**Computed minimum optical phonon frequency and longitudinal speed of sound for a set of crystals of space group Pmmm**

The table below lists the minimum optical phonon frequency and longitudinal speed of sound of 10 crystals of space group Pmmm, all calculated with MEAM in LAMMPS 22 Jul 2025.

| crystal | min. optical phonon at Γ (cm⁻¹) | longitudinal speed of sound (km/s) |
|---|---|---|
| Mn3Fe9Co4 | 81.37 | 6.01 |
| MnFe2Co2Ni7 | 101.08 | 5.94 |
| CoCu3 | 115.60 | 5.18 |
| MnFeNi2 | 125.10 | 5.71 |
| Mn2FeNi5 | 127.81 | 5.62 |
| MnCoNi2 | 135.20 | 5.73 |
| Ni3Pd | 136.51 | 5.44 |
| Mn2CoNi5 | 142.33 | 5.69 |
| Fe2Co3Ni3 | 144.11 | 6.18 |
| Fe2CoNi5 | 148.47 | 6.05 |

No clear link between longitudinal speed of sound and minimum optical phonon frequency emerges from these rows.